### Summary of maximum atomic spin moment and distance to the site's neighbours across point defects in crystals that contain zinc

Below are 13 point defects in crystals that contain zinc with their maximum atomic spin moment and distance to the site's neighbours. All values were calculated with r2SCAN in VASP 6.6.1.

| crystal | crystal structure | defect | max. spin moment of an atom (μB) | mean distance to neighbours (Å) |
|---|---|---|---|---|
| MgZnCd3Te5 | R3m | Bi-doped, cell of 30 atoms | 0.4 | 2.8669 |
| ZnO | zinc blende | Co-doped, cell of 32 atoms | 2.6 | 1.9714 |
| Y4MgZnS8 | F-43m | 12.5% P | 0.3 | 2.3459 |
| ZnSiO3 | R3m | Ga-doped, cell of 35 atoms | 0.0 | 1.9951 |
| Zn3Al2S6 | R3 | As-doped, cell of 33 atoms | 0.4 | 2.3419 |
| MgZn4CdO6 | P3m1 | 25% Mn | 4.4 | 2.0369 |
| MgZnO2 | P-6m2 | 6.25% N | 0.4 | 2.0581 |
| MgZn3O4 | P3m1 | 16.7% Ag | 0.5 | 2.1895 |
| MgZnSe2 | P3m1 | 5.56% Sb | 0.3 | 2.7056 |
| Rb2ZnNiCl6 | P-3m1 | Ba-doped, cell of 30 atoms | 1.4 | 3.4648 |
| Zn2CdO3 | P6_3mc | N-doped, cell of 36 atoms | 0.5 | 2.0966 |
| Mg2Zn3O5 | Imm2 | 10% N | 0.5 | 2.0082 |
| ZnS | P6_3mc | Rh-doped, cell of 36 atoms | 1.8 | 2.3798 |

Ba-doped Rb2ZnNiCl6 has the largest distance to the site's neighbours in the table, at 3.4648 Å, and Co-doped ZnO the smallest, at 1.9714 Å. The maximum atomic spin moment and the distance to the site's neighbours seem to vary quite independently of each other in these crystals. If you take the 7 crystals that contain oxygen, their mean distance to the site's neighbours comes to 2.0508 Å, against 2.6841 Å for the remainder.